### Volume per atom and band gap of crystals of space group Pmm2

This table lists volume per atom and band gap for 10 crystals of space group Pmm2, all calculated with PBE in VASP 6.6.1.

```
crystal   volume per atom (Å³)  band gap (eV)
Si8O15                     8.3            2.8
GaC2N                      8.6            0.0
Al3Si2N3                  12.6            0.0
YRe3                      17.4            0.0
HfGe3                     18.4            0.0
ZnBe3Se4                  18.8            2.5
Zn4Se3S                   22.7            1.3
Al3InAs4                  24.9            1.1
Al3GaSb4                  30.2            0.7
CsMg3                     37.9            0.0
```

Sorting by volume per atom doesn't put band gap in any recognisable order here.